In this exercise we work with 10 crystals that contain nitrogen, whose minimum direct gaps were computed at the vdW-DF-cx level in SIESTA. All geometries come from an earlier relaxation with PBE. Unlike the other columns, the mean atomic mass comes from the chemical formula, not from the calculations.

```
crystal          mean atomic mass (u)  minimum direct gap (eV)
La4S3N2 (Pnnm)                  75.54                      1.6
AlIn5N6 (P31m)                  57.09                      0.2
ZnSnN2 (Pna2_1)                 53.03                      0.2
Hf3Si3N8 (P-6)                  52.27                      2.2
Zr5SnN8 (F-43m)                 49.06                      0.8
YGa3N4 (Pc)                     44.26                      1.7
ZnGeN2 (Pna2_1)                 41.51                      1.7
Ga3AlN4 (Pc)                    36.52                      2.3
ZnSiN2 (Pna2_1)                 30.37                      3.6
AlN (wurtzite)                  20.49                      4.2
```

Next, set mean atomic mass against minimum direct gap. On the whole, the crystals with a higher mean atomic mass are those with a smaller minimum direct gap. Against the tendency, La4S3N2 combines a higher mean atomic mass than ZnSnN2 (75.54 u against 53.03 u) with a minimum direct gap that is larger (1.6 eV against 0.2 eV).

Both ZnSnN2 and Hf3Si3N8 have close values of mean atomic mass (53.03 u and 52.27 u), yet ZnSnN2 has a minimum direct gap of 0.2 eV and Hf3Si3N8 one of 2.2 eV. Going down a group for a single element gives the series ZnSiN2 3.6 eV, ZnGeN2 1.7 eV, ZnSnN2 0.2 eV, along which the minimum direct gap decreases at every step.